Survey of crystals that contain aluminium with respect to effective hole mass and volume per atom

Calculations with rev-vdW-DF2 in CP2K 2026.2 were carried out for 17 crystals that contain aluminium. The table gives the resulting effective hole mass and volume per atom. The mean atomic mass is obtained from the composition and does not depend on the calculations.

| crystal | structure | mean atomic mass (u) | hole mass (mₑ) | volume per atom (Å³) |
|---|---|---|---|---|
| AlIn4P5 | R3m | 64.1 | 0.14 | 25.27 |
| Al4GaInAs6 | C222 | 61.8 | 0.16 | 24.50 |
| Al2In2SbP3 | Amm2 | 62.3 | 0.16 | 25.68 |
| Al3SbAsP | Imm2 | 51.4 | 0.24 | 24.61 |
| AlAgTe2 | I-42d | 97.5 | 0.24 | 31.28 |
| Al3SbAsP | P3m1 | 51.4 | 0.25 | 24.55 |
| Al7Sb3As4 | R3m | 61.0 | 0.25 | 26.32 |
| InAlN2 | R3m | 42.5 | 0.29 | 13.22 |
| Al3In2Sb5 | Imm2 | 91.9 | 0.29 | 32.51 |
| YSc2Al2N5 | C2/m | 30.3 | 0.42 | 10.97 |
| Al4Se3S | P3m1 | 47.1 | 0.44 | 24.40 |
| AlGaCdS4 | I-4 | 48.2 | 0.50 | 22.64 |
| GaAlN2 | P3m1 | 31.2 | 0.69 | 11.19 |
| InAlN2 | P3m1 | 42.5 | 0.71 | 13.27 |
| Al2GaN3 | I4/mmm | 27.6 | 0.73 | 8.87 |
| AlGaO3 | R3c | 28.9 | 1.53 | 9.33 |
| Cs2AlGaS4 | C2 | 61.3 | 2.07 | 30.83 |

A larger effective hole mass mostly goes together with a lower mean atomic mass in this table. One departure from the trend concerns Cs2AlGaS4 and YSc2Al2N5. With an effective hole mass of 2.07 mₑ, Cs2AlGaS4 lies above YSc2Al2N5 at 0.42 mₑ, but its mean atomic mass, 61.3 u, is higher than that of YSc2Al2N5, 30.3 u. The mean effective hole mass is 0.95 mₑ for the 6 crystals that contain gallium and 0.31 mₑ for all other crystals in the table.